Lanthanum vacancies: outward shift of the neighbours, defect formation energy, density of states near the Fermi level and maximum shift of a host atom

I ran PBEsol calculations in Quantum ESPRESSO for 6 lanthanum vacancies. The table gives their outward shift of the neighbours, defect formation energy, density of states near the Fermi level and maximum shift of a host atom.

```
crystal	crystal structure	defect	mean outward shift of neighbours (Å)	defect formation energy (eV)	DOS within 0.4 eV of the Fermi level (states/eV per atom)	max. shift of a host atom (Å)
LaMgNi4	F-43m	La vacancy, cell of 23 atoms	-0.16	2.8	0.97	0.73
LaRh3B2	P6/mmm	La vacancy, cell of 35 atoms	-0.03	3.0	0.41	0.46
LaZn3Si2	P6/mmm	La vacancy, cell of 35 atoms	0.01	3.5	0.40	0.32
LaYCuO4	I4mm	La vacancy, cell of 34 atoms	0.10	12.7	0.49	0.17
LaMnSi	P4/nmm	La vacancy, cell of 23 atoms	-0.04	3.1	0.91	0.14
LaCu2Ge2	I4/mmm	La vacancy, cell of 24 atoms	-0.01	4.7	0.35	0.03
```

The largest outward shift of the neighbours belongs to the La vacancy in LaYCuO4, with 0.10 Å. The smallest belongs to the La vacancy in LaMgNi4, with -0.16 Å. Crystals with a higher defect formation energy mostly have a larger outward shift of the neighbours as well. It is a tendency, not a strict rule. Against this, the La vacancy in LaMnSi has a higher defect formation energy than the La vacancy in LaRh3B2 (3.1 eV against 3.0 eV). Its outward shift of the neighbours, -0.04 Å, is smaller than that of the La vacancy in LaRh3B2, -0.03 Å.